### Films with (001) faces: computed mean nearest-neighbour distance, band gap and electron affinity

The mean nearest-neighbour distance, band gap and electron affinity given below were computed for 7 films with (001) faces at the vdW-DF-C09 level, with SIESTA used for all runs.

```
crystal,crystal structure,film,mean nearest-neighbour distance (Å),band gap (eV),electron affinity (eV)
Cs2RbBr3(001),–,"10 Å, Cs at the surface",3.413,4.8,0.4
CsCl(001),rock salt,10.3 Å,3.389,5.1,0.4
RbBr(001),–,"10 Å, Rb at the surface",3.383,4.6,0.9
RbK2Br3(001),–,"10 Å, K at the surface",3.306,4.5,1.2
RbAg2Br3(001),–,"10 Å, Ag at the surface",2.969,1.4,5.1
LiBeAs(001),P4/nmm,6.1 Å,2.489,1.4,1.7
NaClO3(001),P2_1/m,6.2 Å,1.731,5.0,1.7
```

Electron affinity and band gap run roughly against each other: the crystals with a larger electron affinity mostly have a smaller band gap. Exceptions exist, such as NaClO3(001) compared with RbBr(001). The electron affinity of NaClO3(001) (1.7 eV) is larger than that of RbBr(001) (0.9 eV), but its band gap (5.0 eV) is larger than 4.6 eV.